Computed lattice parameter a and minimum direct gap for a set of crystals of space group I-42m that contain selenium

This table gives lattice parameter a and minimum direct gap for 8 crystals of space group I-42m that contain selenium. The values are not measured. They were calculated with PBEsol, using Quantum ESPRESSO.

\begin{tabular}{lrr}
\hline
crystal & a (Å) & minimum direct gap (eV) \\
\hline
ZnTl2GeSe4 & 7.92 & 0.215 \\
ZrHf2TiSe8 & 6.42 & 0.279 \\
CaCu2SnSe4 & 6.07 & 0.291 \\
In2CdSe4 & 5.76 & 0.662 \\
AlCd2AgSe4 & 6.00 & 0.698 \\
Li2AgPSe4 & 5.78 & 1.501 \\
MgZn3Se4 & 5.71 & 1.527 \\
Li2MgGeSe4 & 5.72 & 1.686 \\
\hline
\end{tabular}

As a rule of thumb for this table, the larger the minimum direct gap, the smaller the lattice parameter a. Not every pair of crystals follows it. Compare AlCd2AgSe4 and In2CdSe4. AlCd2AgSe4 has the larger minimum direct gap, 0.698 eV against 0.662 eV. Its lattice parameter a, however, is larger: 6.00 Å against 5.76 Å. Of all crystals in the table, ZnTl2GeSe4 has the largest lattice parameter a and MgZn3Se4 the smallest.